Crystals of three elements compared by effective hole mass and band gap

GPAW 26.7.0 calculations at the r2SCAN level gave the effective hole mass and band gap of the 6 crystals of three elements listed here. All calculations use structures relaxed earlier with PBE. Unlike the other columns, the mean atomic mass follows directly from the formula.

| crystal | structure | hole mass (mₑ) | band gap (eV) | mean atomic mass (u) |
|---|---|---|---|---|
| CsKAu2 | P4/mmm | 0.19 | 0.5 | 141.49 |
| AlGa7As8 | Cm | 0.11 | 0.8 | 69.65 |
| LuTaO4 | P-4m2 | 1.57 | 2.5 | 69.99 |
| KLuS2 | R-3m | 0.54 | 2.8 | 69.55 |
| Ge2N2O | Cmc2_1 | 1.47 | 3.1 | 37.85 |
| InB3N4 | P-43m | 0.90 | 3.9 | 25.41 |

The largest band gap belongs to InB3N4, the smallest to CsKAu2. Crystals with a larger band gap mostly have a lower mean atomic mass. Compare LuTaO4 and AlGa7As8: the band gap is 2.5 eV against 0.8 eV, the mean atomic mass 69.99 u against 69.65 u, so LuTaO4 combines a larger band gap with a mean atomic mass that is higher.